Calculated formation energies of crystals that contain vanadium

We calculated the formation energies of 12 crystals that contain vanadium. The calculations used r2SCAN and were run in GPAW. The calculations do not give the mean atomic mass. It is derived from the formula of each crystal.

\begin{tabular}{lrr}
\hline
crystal & mean atomic mass (u) & formation energy (eV/atom) \\
\hline
VB2 (P6\_3/mmc) & 24 & -0.6623 \\
VFeO3 (R3c) & 31 & -2.0468 \\
Ti4V3N7 (C2/m) & 32 & -1.5880 \\
V2N (R-3m) & 39 & -0.9073 \\
ZrV2Si6 (C222) & 40 & -0.4034 \\
V4GaS8 (F-43m) & 41 & -1.1632 \\
VMoSi4 (Cmme) & 43 & -0.4179 \\
V3Co (Pm-3n) & 53 & -0.1645 \\
V3Ga (Pm-3n) & 56 & -0.2176 \\
Ti3VWSi3 (P6\_322) & 58 & -0.7117 \\
TiVGa5 (Pmc2\_1) & 64 & -0.3475 \\
VMoGe4 (Cmme) & 73 & -0.1133 \\
\hline
\end{tabular}

- The formation energy is highest for VMoGe4 (-0.1133 eV/atom) and lowest for VFeO3 (-2.0468 eV/atom).
- Crystals with a higher mean atomic mass mostly have a higher formation energy as well.
- Compare V4GaS8 with VB2. The mean atomic mass is 41 u for V4GaS8 and 24 u for VB2. The formation energy is -1.1632 eV/atom for V4GaS8 and -0.6623 eV/atom for VB2, so it is lower for the crystal with the higher mean atomic mass.
- Likewise, Ti3VWSi3 and ZrV2Si6 run against the tendency. For Ti3VWSi3, the mean atomic mass is 58 u and the formation energy is -0.7117 eV/atom. For ZrV2Si6, the values are 40 u and -0.4034 eV/atom. So Ti3VWSi3 has the higher mean atomic mass but the lower formation energy.